### Screening crystals that contain copper by Young's modulus, longitudinal speed of sound, Debye temperature and electronic permittivity

The table below lists the Young's modulus, longitudinal speed of sound, Debye temperature and electronic permittivity of 11 crystals that contain copper, calculated with PBEsol in the unnamed code.

| crystal | structure | Young's modulus (GPa) | longitudinal speed of sound (km/s) | elastic Debye temperature (K) | electronic relative permittivity |
|---|---|---|---|---|---|
| CuAg2SeC3S2N3 | Cm | 25.75 | 3.879 | 204.12 | 4.216 |
| Sr2Cu2SeSF2 | P4mm | 90.20 | 4.614 | 325.14 | 5.832 |
| AlGaCu2O4 | P2/m | 189.80 | 6.865 | 540.59 | 5.872 |
| GaCuO2 | P6_3/mmc | 166.63 | 6.311 | 474.49 | 6.046 |
| Mg2AlCuSe4 | I-42m | 52.86 | 4.590 | 258.23 | 6.315 |
| Zn2AlCuS4 | I-42m | 93.23 | 5.815 | 379.11 | 6.517 |
| CaCu2SiSeS3 | Cm | 52.43 | 4.898 | 275.57 | 7.373 |
| TaCu3Se4 | P-43m | 61.97 | 3.347 | 231.04 | 7.520 |
| Al2GaCu3S6 | C2/m | 64.04 | 5.434 | 315.26 | 7.704 |
| MgZnAlCuTe4 | I-4 | 52.49 | 3.889 | 217.05 | 8.513 |
| AlCu2BSe4 | I-4 | 99.80 | 5.077 | 335.97 | 9.118 |

No clear relation between electronic permittivity and Debye temperature shows up in this table. The highest electronic permittivity in the table, 9.118, is found for AlCu2BSe4. At the other end, CuAg2SeC3S2N3 has the lowest electronic permittivity, 4.216. Compare Sr2Cu2SeSF2 (electronic permittivity 5.832, Debye temperature 325.14 K) with AlGaCu2O4 (electronic permittivity 5.872, Debye temperature 540.59 K). The electronic permittivity nearly agrees, while the Debye temperature does not.